## Results for sheets that contain selenium: layer spacing, effective hole mass and band gap

The following table contains calculated values of the layer spacing, effective hole mass and band gap for 10 sheets that contain selenium. The calculations were performed in VASP with rev-vdW-DF2.

```
crystal           form  layer spacing (Å)  hole mass (mₑ)  band gap (eV)
Ga3In3Te2Se4  2 layers             8.4874            1.88           0.87
In6Se5S       2 layers             8.3474            3.06           0.95
Ga2TeSe       2 layers             8.2387            0.20           0.80
ZnSnSeS       2 layers             7.9597            1.82           1.26
Ga2SeS        4 layers             7.9106            3.58           1.03
HfSe2         2 layers             6.1700            0.18           0.46
Hf2Se3S       3 layers             6.1180            0.19           0.43
HfSeS         3 layers             6.0473            0.19           0.48
GeSn2Se3S3    2 layers             5.9552            0.53           0.37
AlSe          5 layers             5.4587            0.82           1.30
```

- In general, crystals with a larger band gap also have a larger effective hole mass, although the relation is not strict.
- This does not hold for AlSe and In6Se5S. The band gap is 1.30 eV for AlSe and 0.95 eV for In6Se5S, whereas the effective hole mass is 0.82 mₑ for AlSe and 3.06 mₑ for In6Se5S, so that the effective hole mass of AlSe is smaller.
- The effective hole mass ranges from 0.18 mₑ for HfSe2 to 3.58 mₑ for Ga2SeS.
- Averaged over the 3 crystals that contain hafnium, the effective hole mass is 0.19 mₑ. For the others, the average is 1.70 mₑ.